Sheets that contain antimony: minimum direct gap, ionisation energy and electron affinity

Using PySCF with PBE+D3, we calculated the minimum direct gap, ionisation energy and electron affinity for 7 sheets that contain antimony. The table shows what came out. The calculations start from structures that had already been relaxed with PBE+D3(BJ).

<table>
<tr><th>crystal</th><th>form</th><th>minimum direct gap (eV)</th><th>ionisation energy (eV)</th><th>electron affinity (eV)</th></tr>
<tr><td>Sb2S3</td><td>2 layers</td><td>0.5</td><td>5.8</td><td>5.3</td></tr>
<tr><td>BiSbTeSe2</td><td>parallel, Se over Te</td><td>0.6</td><td>5.3</td><td>4.7</td></tr>
<tr><td>Sb4Se3S3</td><td>2 layers</td><td>1.0</td><td>5.1</td><td>4.2</td></tr>
<tr><td>BiSbTe3</td><td>3 layers</td><td>0.4</td><td>4.8</td><td>4.4</td></tr>
<tr><td>Sb2Te2Se</td><td>2 layers</td><td>0.5</td><td>4.8</td><td>4.4</td></tr>
<tr><td>Sb4Te3Se3</td><td>2 layers</td><td>0.3</td><td>4.6</td><td>4.3</td></tr>
<tr><td>Sb2Te3</td><td>2 layers</td><td>0.4</td><td>3.8</td><td>3.4</td></tr>
</table>

- The largest electron affinity belongs to Sb2S3 (5.3 eV). The smallest electron affinity belongs to Sb2Te3 (3.4 eV).
- As a rule of thumb for this table, the ionisation energy is higher in crystals whose electron affinity is larger.
- Not every pair fits. BiSbTe3 has an electron affinity of 4.4 eV and Sb4Se3S3 one of 4.2 eV, so the electron affinity of BiSbTe3 is larger, but the ionisation energy of BiSbTe3 is lower: 4.8 eV, compared with 5.1 eV for Sb4Se3S3.